The table below lists the ionisation energy and band gap of 8 films that contain gallium, all calculated with RPBE+D3 in GPAW. The geometries were taken from an earlier relaxation with PBE.

```
crystal	crystal structure	film	ionisation energy (eV)	band gap (eV)
GaInAsN(11-20)	P3m1	7.4 Å	4.480	0.327
AlGaInP3(11-20)	P3m1	6.0 Å	5.429	0.714
Ga5Sb2As2P(100)	Imm2	8.3 Å	4.785	1.036
Al2GaAsP2(010)	Imm2	7.9 Å	5.242	1.277
Al2GaAs2P(100)	Imm2	8.0 Å	5.323	1.288
Ga2O3(100)	–	12 Å, Ga at the surface	6.866	2.083
Ga3InO6(100)	–	12 Å, In at the surface	6.576	2.103
AlGa3O6(100)	–	12 Å, Al at the surface	6.610	2.453
```

Crystals with a higher ionisation energy tend to have a larger band gap as well. Among the departures from this tendency is AlGaInP3(11-20). Its ionisation energy of 5.429 eV exceeds the 5.242 eV of Al2GaAsP2(010), whereas its band gap (0.714 eV) is smaller than the 1.277 eV found for Al2GaAsP2(010). The band gap ranges from 0.327 eV for GaInAsN(11-20) to 2.453 eV for AlGa3O6(100).